Calculations with PET-OMat-S in UPET supply the minimum optical phonon frequency, maximum zone-centre phonon frequency without LO shift, formation energy and bulk modulus of 13 crystals that contain carbon, which the following table sets side by side.

```
crystal     structure  min. optical phonon at Γ (cm⁻¹)  max. phonon at Γ, no LO shift (cm⁻¹)  formation energy (eV/atom)  bulk modulus (GPa)
Si4PbC5          P3m1                               71                                   900                      0.2546              168.48
ZrSiC2             Pm                               97                                   881                     −0.2581              176.54
Si3Sn5C4           Pm                               62                                   869                      0.5881               85.72
Ti2BC          P2_1/m                              214                                   745                     −0.7679              202.74
SiSnC              Cm                               87                                   721                      0.5239              101.71
V5C2N3           R-3m                              101                                   705                     −0.8081              283.22
Ta5VC6           C2/m                              −68                                   695                     −0.5952              307.57
HfVCN             R3m                              137                                   659                     −1.0433              247.13
Ti4ZnGaC2       P-6m2                               77                                   640                     −0.6934              121.55
Cr3CN2           Immm                               41                                   622                     −0.2284              174.64
TiCo3C          Pm-3m                              114                                   617                     −0.1921              219.02
Si2Ge3Sn2C       Amm2                               35                                   601                      0.3278               63.20
Si3Ge5Sn3C       P3m1                               33                                   520                      0.2643               61.04
```

No crystal here has a bulk modulus above that of Ta5VC6, 307.57 GPa, and none falls below that of Si3Ge5Sn3C, 61.04 GPa. Sort the crystals by bulk modulus, and their formation energies mostly run the other way. With a bulk modulus of 219.02 GPa, TiCo3C outranks Ti4ZnGaC2 at 121.55 GPa. Its formation energy, however, comes out higher: −0.1921 eV/atom for TiCo3C against −0.6934 eV/atom for Ti4ZnGaC2. On average, the bulk modulus comes to 279.31 GPa for the 3 crystals that contain vanadium and to 137.46 GPa for the rest. Readers should treat any negative entry in the phonon table as an imaginary frequency. Its presence means that this arrangement of atoms is not a stable one. Whether every one of these crystals can be made is a question such calculations leave open. Some exist only on paper.